For 13 films with (001) faces, the ionisation energy and minimum direct gap given below were calculated with LDA using GPAW. The geometries come from an earlier relaxation with PBEsol.

```
crystal        crystal structure                     film  ionisation energy (eV)  minimum direct gap (eV)
CsHgSe(001)                    –   7 Å, Cs at the surface                     2.7                     1.15
Sn2PbTe3(001)                  –  10 Å, Sn at the surface                     4.4                     0.37
TlHgSe(001)                    –   7 Å, Tl at the surface                     4.5                     0.41
CdBiS2Cl(001)               Pnma                   18.8 Å                     5.3                     0.90
PtI2(001)                 P2_1/c                    6.7 Å                     5.5                     0.39
InS(001)                    Pnnm                    7.9 Å                     5.6                     1.27
KF(001)                rock salt                   21.2 Å                     6.4                     5.50
In2O3(001)                  C2/c                   10.6 Å                     6.6                     1.32
CaCl2(001)                     –  10 Å, Ca at the surface                     7.0                     4.91
AlGaO3(001)                 C2/m                   11.1 Å                     7.0                     1.88
TiO2(001)                   C2/m                   12.5 Å                     7.3                     2.83
TiGe2O6(001)                  C2                   11.6 Å                     8.6                     3.52
Ta2O5(001)                  C2/c                   13.4 Å                     8.7                     2.73
```

A higher ionisation energy tends to go with a larger minimum direct gap in this table. For Ta2O5(001) and KF(001), the ionisation energy is 8.7 eV and 6.4 eV, and the minimum direct gap is 2.73 eV and 5.50 eV. Here the crystal with the higher ionisation energy has the smaller minimum direct gap, against the tendency. The largest minimum direct gap belongs to KF(001), at 5.50 eV. The smallest belongs to Sn2PbTe3(001), at 0.37 eV.